All values in this table were calculated with PBE, using the unnamed code. It covers the maximum gap near the Fermi level, change in volume per atom and distance to the site's neighbours of 15 silicon-doped crystals.

```
crystal     crystal structure                                                                defect  max. gap near the Fermi level (eV)  change in volume (%)  mean distance to neighbours (Å)
Ti4SN4O                    Cm                                            Si-doped, cell of 30 atoms                               0.434                -9.039                            2.235
InAlN2                   P3m1  Si-doped, +1.5% biaxial strain in the (0001) plane, cell of 36 atoms                               1.108                -1.497                            1.803
GaInHgTe4                 I-4                                            Si-doped, cell of 35 atoms                               0.556                -1.181                            2.598
Ga6AsP5                    Cm                                            Si-doped, cell of 36 atoms                               0.547                -0.654                            2.388
Ga5InN6                  P3m1                                            Si-doped, cell of 36 atoms                               0.329                -0.332                            1.806
Al6Sb3AsP2                 Cm                                            Si-doped, cell of 48 atoms                               0.483                -0.298                            2.466
Al2Os                  I4/mmm   Si-doped, −1.6% biaxial strain in the (001) plane, cell of 48 atoms                               0.405                -0.276                            2.790
Ga3As2P                 I-4m2                                            Si-doped, cell of 30 atoms                               0.652                -0.257                            2.401
AlGa5N6                    Cm                                            Si-doped, cell of 48 atoms                               2.075                -0.029                            1.793
AlGa2N3                    R3                                            Si-doped, cell of 48 atoms                               2.369                 0.063                            1.804
Ga5As2P3                  R3m                                            Si-doped, cell of 30 atoms                               0.745                 0.089                            2.365
Al3GaO6                    Cm                                            Si-doped, cell of 40 atoms                               3.454                 1.444                            1.667
BAs               zinc blende                                            Si-doped, cell of 54 atoms                               1.131                 1.794                            2.291
BN                zinc blende                                            Si-doped, cell of 54 atoms                               4.179                 2.324                            1.700
AlN               zinc blende                                            Si-doped, cell of 54 atoms                               1.175                 3.409                            2.233
```

The upper end of the distance to the site's neighbours range was 2.790 Å, for Si-doped Al2Os. The lower end was 1.667 Å, for Si-doped Al3GaO6. Crystals with a larger distance to the site's neighbours generally had a smaller maximum gap near the Fermi level. Against the tendency, Si-doped Ga3As2P shows a larger distance to the site's neighbours than Si-doped Ga5InN6 (2.401 Å vs. 1.806 Å), while its maximum gap near the Fermi level is larger (0.652 eV vs. 0.329 eV). The mean distance to the site's neighbours was 1.911 Å among the 7 crystals that contain nitrogen and 2.371 Å among the rest.